# Distance to the site's neighbours and change in volume per atom of point defects in crystals that contain arsenic: calculated values

The table lists the distance to the site's neighbours and change in volume per atom of 15 point defects in crystals that contain arsenic. I calculated all values with PBE in VASP 6.6.1.

| crystal | crystal structure | defect | mean distance to neighbours (Å) | change in volume (%) |
|---|---|---|---|---|
| ZnSnAs2 | R3m | 25% Se | 2.66 | 3.89 |
| AlGa3InAs5 | R3m | Sn-doped, cell of 30 atoms | 2.69 | 2.68 |
| In4As3P | Pmm2 | 8.33% Te | 2.94 | 2.29 |
| GaInAs2 | R3m | Si-doped, cell of 28 atoms | 2.47 | 0.41 |
| InBBiAs | R3m | 25% Se | 2.42 | 0.32 |
| AlAs | zinc blende | Si-doped, cell of 32 atoms | 2.44 | 0.11 |
| GaAl3As4 | P2/m | Si-doped, cell of 32 atoms | 2.61 | -0.10 |
| AlInAsP | P3m1 | S-doped, cell of 36 atoms | 2.57 | -0.35 |
| Al3Ga3AsN5 | Cm | 16.7% Zn | 2.06 | -0.54 |
| Cu4SbAs | P4mm | P-doped, +2.25% biaxial strain in the (001) plane, cell of 24 atoms | 2.63 | -0.62 |
| Mg2CuAgAs2 | P-4m2 | P-doped, cell of 24 atoms | 2.72 | -1.00 |
| Ga4In2As3P3 | P3m1 | Mg-doped, cell of 36 atoms | 2.54 | -1.21 |
| InAs | zinc blende | 12.5% Mg | 2.61 | -1.26 |
| BaTi2As2O | P4/mmm | Y-doped, cell of 24 atoms | 3.78 | -4.43 |
| Ga3In3As5P | P3m1 | 20% C | 2.29 | -8.51 |

Across the table, the distance to the site's neighbours and the change in volume per atom vary without a clear pattern between them. Although ZnSnAs2 with 25% Se and InAs with 12.5% Mg match closely in distance to the site's neighbours (2.66 Å against 2.61 Å), their change in volume per atom is clearly different (3.89 % against -1.26 %).